The table below lists the longitudinal speed of sound and elastic constant C11 of 9 crystals that contain fluorine, all calculated with SevenNet-0 in SevenNet.

| crystal | longitudinal speed of sound (km/s) | C11 (GPa) |
|---|---|---|
| LiMgAlF6 (P-31c) | 6.83 | 140 |
| KMgF3 (cubic perovskite) | 6.49 | 125 |
| RbMgF3 (cubic perovskite) | 5.37 | 105 |
| MgIn2N2F2 (F-43m) | 4.69 | 99 |
| KPdF3 (cubic perovskite) | 4.54 | 100 |
| Na5Br4F (I4/mmm) | 3.60 | 32 |
| RbHgCO3F (P-6m2) | 3.56 | 75 |
| Ag2SiF6 (Fm-3m) | 2.57 | 32 |
| Hg2SnF6 (P-31m) | 2.21 | 31 |

Of all the crystals here, LiMgAlF6 has the highest elastic constant C11 (140 GPa) and Hg2SnF6 the lowest (31 GPa). There is a clear tendency here for a higher elastic constant C11 to come with a higher longitudinal speed of sound.

The trend does not hold for KPdF3 and MgIn2N2F2. With 100 GPa against 99 GPa, KPdF3 is the one whose elastic constant C11 is higher, but its longitudinal speed of sound is lower (4.54 km/s against 4.69 km/s). Split the table in two. The 4 crystals that contain magnesium average 117 GPa in elastic constant C11, the others 54 GPa.

Calculations like these cannot tell us whether all of these crystals can actually be made, and some of them exist only on paper.